The table lists the calculated electron affinity, ionisation energy and band gap of 11 films with (110) faces. All values were obtained with PBEsol in SIESTA. The structures used here come from a prior relaxation with r2SCAN.

| crystal | crystal structure | film | electron affinity (eV) | ionisation energy (eV) | band gap (eV) |
|---|---|---|---|---|---|
| AlAs(110) | zinc blende | 6.0 Å | 5.0 | 5.3 | 0.30 |
| Cd3TeSe2(110) | Cmc2_1 | 4.3 Å | 3.4 | 5.9 | 2.41 |
| Si(110) | Ia-3 | 9.3 Å, H-capped | 3.9 | 4.5 | 0.58 |
| Ba2FeBiO6(110) | Fm-3m | 5.8 Å | 4.0 | 4.7 | 0.73 |
| SnC(110) | zinc blende | 5.3 Å, H-capped | 2.4 | 4.7 | 2.29 |
| InAgSe2(110) | I-42d | 8.8 Å | 4.4 | 5.6 | 1.19 |
| HgCdTe2(110) | Pmc2_1 | 4.0 Å | 3.6 | 5.2 | 1.57 |
| ZrSiO4(110) | I4_1/amd | 9.4 Å | 3.7 | 7.7 | 4.07 |
| Cs2PtH3F3(110) | Fmm2 | 12.4 Å | 2.9 | 5.2 | 2.34 |
| K2NaAlF6(110) | Fm-3m | 5.7 Å | 1.5 | 7.2 | 5.73 |
| SiC(110) | zinc blende | 15.4 Å, H-capped | 3.5 | 5.0 | 1.56 |

The band gap is largest for K2NaAlF6(110), at 5.73 eV, and smallest for AlAs(110), at 0.30 eV. As a tendency, the crystals with the larger band gaps have the smaller electron affinities. Compared with SnC(110), ZrSiO4(110) has a larger band gap (4.07 eV against 2.29 eV) but an electron affinity that is larger (3.7 eV against 2.4 eV). This pair runs against the tendency.